The table lists the calculated formation energy, density, minimum optical phonon frequency and maximum zone-centre phonon frequency without LO shift of 6 crystals that contain hydrogen, obtained at the PET-OMAD-S level with UPET.

| crystal | structure | formation energy (eV/atom) | density (g/cm³) | min. optical phonon at Γ (cm⁻¹) | max. phonon at Γ, no LO shift (cm⁻¹) |
|---|---|---|---|---|---|
| Lu2H2C | I-4m2 | −0.1168 | 6.36 | 102 | 1619.5 |
| KAuH2S2 | Pm | −0.3652 | 4.42 | 23 | 2494.3 |
| TiH2 | fluorite | −0.5965 | 3.96 | 1183 | 1328.3 |
| La2H2C | I-4m2 | −0.0500 | 3.88 | −197 | 1237.5 |
| Ca2CdH6 | I4/mmm | −0.3055 | 3.39 | −305 | 1351.0 |
| Li3TlH8N4 | I-4 | −0.4279 | 2.89 | 16 | 3396.5 |

Crystals with a higher minimum optical phonon frequency mostly had a higher density as well. Not every pair followed this tendency. TiH2 had the higher minimum optical phonon frequency (1183 cm⁻¹ against 102 cm⁻¹ for Lu2H2C), yet its density was lower: 3.96 g/cm³ against 6.36 g/cm³. The phonon table followed the usual practice of writing imaginary frequencies as negative numbers. Wherever one appeared, it indicated that the structure was not stable in this form.